**Crystals that contain tin: mean nearest-neighbour distance, maximum zone-centre phonon frequency without LO shift and formation energy**

For 15 crystals that contain tin, the mean nearest-neighbour distance, maximum zone-centre phonon frequency without LO shift and formation energy given below were calculated at the MACE-MPA-0+D3(BJ) level using MACE.

| crystal | structure | mean nearest-neighbour distance (Å) | max. phonon at Γ, no LO shift (cm⁻¹) | formation energy (eV/atom) |
|---|---|---|---|---|
| GeSnSe4 | P-42_1m | 2.577 | 187 | -0.0899 |
| SnS2 | CdI2 type | 2.575 | 320 | -0.5531 |
| VSnS4 | P3m1 | 2.470 | 361 | -0.6452 |
| ZnCd2SnO4 | Pm | 2.070 | 505 | -1.2721 |
| ZrSnO3 | P4mm | 2.124 | 588 | -2.5905 |
| MgSn3O4 | Pmm2 | 2.113 | 591 | -1.7134 |
| MgSn5O6 | Pmm2 | 2.150 | 597 | -1.6391 |
| TiSn2Pb3O9 | Pm | 2.074 | 715 | -1.9225 |
| BaSc2SnO6 | R32 | 2.063 | 720 | -2.8657 |
| Ba3Zr2SnO9 | P4/mmm | 2.269 | 721 | -3.1325 |
| Hf2TiSnO8 | I-42m | 1.985 | 727 | -3.0965 |
| KYSn2O6 | Amm2 | 2.148 | 755 | -2.3027 |
| TiTa2SnO8 | I-42m | 1.949 | 760 | -2.6553 |
| Sr2HfSnO6 | I4/m | 2.173 | 765 | -3.0928 |
| Si2GeSnO8 | P2/m | 1.828 | 875 | -2.3217 |

Among the crystals listed, GeSnSe4 has the highest formation energy (-0.0899 eV/atom) and Ba3Zr2SnO9 the lowest (-3.1325 eV/atom). In general, the maximum zone-centre phonon frequency without LO shift is lower where the formation energy is higher, although the trend is not strict. The tendency does not hold for Si2GeSnO8 compared with Ba3Zr2SnO9. Although the formation energy of Si2GeSnO8 is higher, -2.3217 eV/atom as opposed to -3.1325 eV/atom, its maximum zone-centre phonon frequency without LO shift of 875 cm⁻¹ is higher than the 721 cm⁻¹ of Ba3Zr2SnO9.